# Density and volume per atom of crystals of space group P3m1

Below you find the density and volume per atom of 11 crystals of space group P3m1. None of these values were measured. They were calculated with PET-OMat-S in UPET 0.3.1. The mean atomic mass was not computed by the program. It is simply worked out from the formula.

| crystal | mean atomic mass (u) | density (g/cm³) | volume per atom (Å³) |
|---|---|---|---|
| NiPt2Rh | 137.9 | 16.01 | 14.3 |
| Zn3Hg3Te5Se | 126.2 | 6.52 | 32.1 |
| W4MoAs4C | 114.3 | 12.57 | 15.1 |
| GaIn5As6 | 91.1 | 5.27 | 28.7 |
| Ta2VWN4 | 81.6 | 13.28 | 10.2 |
| ZrHfN2 | 74.4 | 10.38 | 11.9 |
| Ga4As3N | 64.7 | 5.19 | 20.7 |
| Co4Cu3 | 60.9 | 8.99 | 11.3 |
| La5AlO9 | 57.7 | 6.20 | 15.5 |
| Si4Ge3Sn | 56.1 | 3.98 | 23.4 |
| Si5Ge2Sn | 50.5 | 3.67 | 22.9 |

Let us start with the volume per atom. Zn3Hg3Te5Se has the largest volume per atom in the table, at 32.1 Å³. Ta2VWN4 has the smallest, at 10.2 Å³. A pattern appears when we sort by volume per atom. As the volume per atom becomes larger, the density mostly becomes lower. Some crystals may break the pattern. Here is one exception. The volume per atom of Zn3Hg3Te5Se is 32.1 Å³, and that of Ga4As3N is 20.7 Å³. So Zn3Hg3Te5Se has the larger volume per atom. But the density of Zn3Hg3Te5Se is higher: 6.52 g/cm³, compared with 5.19 g/cm³ for Ga4As3N. The crystal Zn3Hg3Te5Se has the larger volume per atom. Even so, it is the denser of the two. The reason is its heavier atoms. Their mean mass is 126.2 u, against 64.7 u for Ga4As3N. Density is mean atomic mass divided by volume per atom, so the heavier atoms decide it. NiPt2Rh and Co4Cu3 give a further exception. Look first at the volume per atom. NiPt2Rh has 14.3 Å³, and Co4Cu3 has 11.3 Å³. Now look at the density. NiPt2Rh has 16.01 g/cm³, and Co4Cu3 has 8.99 g/cm³. So the density of NiPt2Rh is higher, even though its volume per atom is larger. Why is NiPt2Rh denser than Co4Cu3? Its atoms take up more room, so that is not the answer. The answer is mass. The atoms of NiPt2Rh weigh 137.9 u on average, and those of Co4Cu3 weigh 60.9 u. Density is mean atomic mass over volume per atom, and here the mass wins.